# Crystals that contain indium: Debye temperature, bulk modulus and elastic constant C33

For 11 crystals that contain indium we calculated the Debye temperature, bulk modulus and elastic constant C33 with PBEsol, using VASP, and the results are collected in the following table.

```
crystal     structure  elastic Debye temperature (K)  bulk modulus (GPa)  C33 (GPa)
InTlI2         P4/mmm                          120.0                23.2         39
InNiSb2         P-4m2                          121.5                54.4         51
Zn4InAs3       P4/mmm                          178.5                43.1         72
In3AuP2Te2      P-4m2                          197.4                57.4         77
Ga2InSb2P       I-4m2                          250.9                55.0         84
GaInAg2S4       I-42m                          234.9                68.1         90
InBSb2           P3m1                          214.6                57.1        134
AlGa4InP6          R3                          408.4                81.2        174
InNi2Cu        P4/mmm                          386.2               164.1        213
ScInN2            R3m                          402.5               141.5        228
YScIn2N4         P4mm                          565.9               179.0        300
```

Of the crystals in the table, YScIn2N4 has the highest bulk modulus, at 179.0 GPa, and InTlI2 has the lowest bulk modulus, at 23.2 GPa. On the whole, the bulk modulus goes up with the elastic constant C33: where the elastic constant C33 is higher, the bulk modulus tends to be higher too. Not every pair fits. Zn4InAs3 has an elastic constant C33 of 72 GPa and InNiSb2 one of 51 GPa, so the elastic constant C33 of Zn4InAs3 is higher, but the bulk modulus of Zn4InAs3 is lower: 43.1 GPa, compared with 54.4 GPa for InNiSb2.